## A look at outward shift of the neighbours, maximum shift of a host atom and defect formation energy in point defects in crystals that contain cadmium

For 18 point defects in crystals that contain cadmium, we calculated the outward shift of the neighbours, maximum shift of a host atom and defect formation energy. The calculations used SevenNet-0 and were carried out in SevenNet.

```
crystal      crystal structure                                               defect  mean outward shift of neighbours (Å)  max. shift of a host atom (Å)  defect formation energy (eV)
LiCdAg2                Heusler                  Ag-on-Cd antisite, cell of 32 atoms                                 -0.03                          0.026                         0.227
Cd2SeS                    R-3m                   Se-on-S antisite, cell of 28 atoms                                  0.06                          0.057                         0.049
ZnIn4CdO8                F-43m                  Zn-on-In antisite, cell of 28 atoms                                 -0.03                          0.070                         1.707
Mg2ZnCdO4                 R-3m                         Cd vacancy, cell of 31 atoms                                  0.07                          0.095                         2.834
CdS                   wurtzite                         Cd vacancy, cell of 35 atoms                                 -0.13                          0.141                         3.433
CdO                  rock salt                         Cd vacancy, cell of 31 atoms                                  0.14                          0.142                         0.515
ZnCd5Se3S3                P3m1           Cd vacancy (site 1 of 5), cell of 35 atoms                                 -0.11                          0.174                         3.151
CdF2                  fluorite                         Cd vacancy, cell of 23 atoms                                  0.22                          0.222                         0.563
CdPbSeS                    R3m                          S vacancy, cell of 27 atoms                                  0.16                          0.231                         1.223
Ga2CdO4                 spinel                  Cd-on-Ga antisite, cell of 28 atoms                                  0.22                          0.301                         3.134
MgZn2Cd3O6                P3m1            O vacancy (site 5 of 6), cell of 35 atoms                                 -0.27                          0.305                         2.312
ZnAl3GaCdO8                R3m                         Al vacancy, cell of 27 atoms                                  0.20                          0.310                        11.069
Mg2CdO3                  I-4m2                         Mg vacancy, cell of 29 atoms                                  0.38                          0.424                         7.755
MgZn3Cd2O6                P3m1            O vacancy (site 2 of 6), cell of 35 atoms                                 -0.15                          0.530                         3.868
ZnCdRh4O8                F-43m  O vacancy (next to 1 Cd and 3 Rh), cell of 27 atoms                                 -0.18                          0.537                         2.623
Mg3Cd3Te2S4                 Pm           Te vacancy (site 1 of 2), cell of 47 atoms                                 -0.06                          0.598                         1.941
ZnCd3S4                     Cm            S vacancy (site 1 of 4), cell of 31 atoms                                  0.08                          0.618                         2.539
CdPtF6                     R-3                         Pt vacancy, cell of 31 atoms                                  0.59                          0.644                         9.316
```

The defect formation energy and the outward shift of the neighbours do not follow each other in any obvious way. Split the table in two. The 8 crystals that contain zinc average -0.05 Å in outward shift of the neighbours, and the remaining ones average 0.15 Å. The defects are all neutral. Their energies are given for atoms exchanged with the pure elements.